Here we list volume per atom, formation energy and density for 11 crystals that contain carbon. The calculations used vdW-DF-cx and were run in SIESTA 5.4.2. The column for mean atomic mass is taken from the formula. No calculation was needed for it.

```
crystal     structure  volume per atom (Å³)  mean atomic mass (u)  formation energy (eV/atom)  density (g/cm³)
Si3Ge2C         I-4m2                 17.52                    40                        0.29            3.816
ZrHfCN           P3m1                 12.24                    74                       -1.49           10.029
Si3Ge2PbC2       P3m1                 16.61                    58                        0.21            5.756
HfSiC2            R3m                 13.24                    58                       -0.07            7.230
Al4SnC2           R3m                 15.69                    36                        0.09            3.791
Hf3Al2W3C4       P3m1                 13.40                    99                       -0.53           12.278
HfW3C2       P6_3/mmc                 13.30                   126                        0.09           15.695
SiSn3C            R3m                 23.57                    79                        0.54            5.583
In4SnC2           R3m                 21.75                    86                        0.74            6.564
NaC12          P6/mmm                  9.53                    13                        0.10            2.239
Ti3Al2W3C4       P3m1                 12.18                    66                       -0.59            9.059
```

As a rule of thumb, a larger volume per atom comes with a higher formation energy in this table. Some crystals do not follow it. Compare Hf3Al2W3C4 and NaC12. Hf3Al2W3C4 has the larger volume per atom, 13.40 Å³ against 9.53 Å³. But its formation energy is lower, -0.53 eV/atom against 0.10 eV/atom. SiSn3C has the largest volume per atom in the table, 23.57 Å³. NaC12 has the smallest volume per atom, 9.53 Å³.